For 8 crystals of space group I-4 that contain phosphorus, the density, mean nearest-neighbour distance, effective hole mass and formation energy are given in the following table. The values were obtained from calculations with PBEsol in the unnamed plane-wave code.

| crystal | density (g/cm³) | mean nearest-neighbour distance (Å) | hole mass (mₑ) | formation energy (eV/atom) |
|---|---|---|---|---|
| Li2CuPS4 | 2.69 | 2.18 | 1.145 | -0.76 |
| Al5AsP4 | 2.65 | 2.38 | 0.326 | -0.55 |
| Zn2SiGeP4 | 3.84 | 2.29 | 0.273 | -0.27 |
| Cd2SiGeP4 | 4.34 | 2.34 | 0.234 | -0.16 |
| Al4GaP5 | 2.71 | 2.36 | 0.318 | -0.54 |
| CaMgSi2P4 | 2.47 | 2.35 | 0.498 | -0.52 |
| CaCdSn2P4 | 3.98 | 2.55 | 0.272 | -0.24 |
| In5AsP4 | 4.95 | 2.55 | 0.079 | -0.21 |

The largest effective hole mass in the table is found for Li2CuPS4 (1.145 mₑ), and the smallest effective hole mass for In5AsP4 (0.079 mₑ). As a rule, crystals with a larger effective hole mass are seen to have a lower density, although there are exceptions. The trend does not hold everywhere. Compared with Al5AsP4, Li2CuPS4 has a larger effective hole mass (1.145 mₑ against 0.326 mₑ), but its density is higher (2.69 g/cm³ against 2.65 g/cm³).